# Results for crystals that contain aluminium: mean nearest-neighbour distance and band gap

Calculations with RPBE in Quantum ESPRESSO provided the mean nearest-neighbour distance and band gap of 17 crystals that contain aluminium, which are listed in the table below.

```
crystal        structure  mean nearest-neighbour distance (Å)  band gap (eV)
InAlN2              P3m1                                 1.98          0.904
Al2SeO2           I4/mmm                                 2.16          0.000
Al3RhRu2           P-3m1                                 2.61          0.000
Al2GaInN4          P-42m                                 1.97          1.748
AlRh           CsCl type                                 2.61          0.000
Al2SbAs            P-4m2                                 2.58          0.741
LiAlSe2            I-42d                                 2.48          2.983
NbAlO4             P-4m2                                 1.91          2.184
Al2RhIr           P4/mmm                                 2.62          0.000
Al2Ga3InN6          P31m                                 1.96          1.942
Al2InBN4           P-42m                                 1.79          1.888
TiTaAl5Co         P4/mmm                                 2.70          0.000
Al3Ni2Rh           P-3m1                                 2.55          0.000
AlCuRu      half-Heusler                                 2.47          0.000
BaAl4             I4/mmm                                 2.88          0.000
ScAlN2             P-4m2                                 1.99          2.242
Al2CuRh           P4/mmm                                 2.61          0.000
```

The band gap and the mean nearest-neighbour distance tend to move in opposite directions: where the band gap is larger, the mean nearest-neighbour distance is mostly smaller. LiAlSe2 and Al2GaInN4 run against this tendency. LiAlSe2 has the larger band gap of the two (2.983 eV and 1.748 eV), while its mean nearest-neighbour distance is larger (2.48 Å and 1.97 Å). The largest mean nearest-neighbour distance in the table belongs to BaAl4 (2.88 Å), the smallest to Al2InBN4 (1.79 Å).

The calculations say nothing about whether these crystals can all be made. Some of them exist only on paper.